# Sheets that contain germanium: band gap, energy above the bulk and electron affinity

The table below lists the band gap, energy above the bulk and electron affinity of 9 sheets that contain germanium. All values were calculated with r2SCAN+rVV10 in VASP 6.6.1.

```
crystal             form  band gap (eV)  energy above the bulk (J/m²)  electron affinity (eV)
GeS             4 layers            1.4                          0.49                   3.572
GeSnSeS         2 layers            1.1                          0.43                   3.851
GeSn2Se6    single layer            0.8                          0.27                   5.407
Ge4TeSe3    single layer            1.3                          0.46                   3.311
Ge2Sb2Se5   single layer            0.7                          0.30                   4.582
GeSnBi4Te8      2 layers            0.8                          0.30                   4.270
Sc2Ge2S5        2 layers            1.1                          0.28                   5.031
Ge2Sb2S5        2 layers            0.6                          0.30                   4.793
GeH             2 layers            1.5                          0.18                   3.553
```

The band gap runs from 0.6 eV for Ge2Sb2S5 up to 1.5 eV for GeH. There is a tendency here: a larger band gap usually goes along with a smaller electron affinity. Here is one case that does not fit: the band gap is 0.8 eV for GeSn2Se6 and 0.6 eV for Ge2Sb2S5, while the electron affinity is 5.407 eV for GeSn2Se6 and 4.793 eV for Ge2Sb2S5, so GeSn2Se6 has the larger electron affinity of the two.